Crystals that contain tellurium: calculated band gaps

I calculated the band gaps of 7 crystals that contain tellurium with revTPSS in VASP 6.6.1 and list the results in the table below. For the crystal structures, I relied on a prior relaxation performed with r2SCAN+rVV10. Unlike the other columns, the mean atomic mass requires no calculation and is derived from the formula alone.

```
crystal,structure,band gap (eV),mean atomic mass (u)
Ge4TeSeS2,Pm,0.70,70.15
Sn4TeSeS2,Pm,0.37,93.19
Mo4Te4Se3S,Pm,0.39,96.93
InGe2SbTe5,R3m,0.00,113.32
GaGe2BiTe5,P3m1,0.00,118.00
Pb4TeSeS2,Pm,0.45,137.44
GeBi2Te4,R-3m,0.70,143.00
```

Along the series Ge4TeSeS2 0.70 eV, Sn4TeSeS2 0.37 eV, Pb4TeSeS2 0.45 eV, the band gap does not change in one direction throughout. The mean atomic mass does not follow the band gap in any clear way here. Among the crystals, 4 contain sulfur. Their mean band gap is 0.48 eV, compared with 0.23 eV for the others.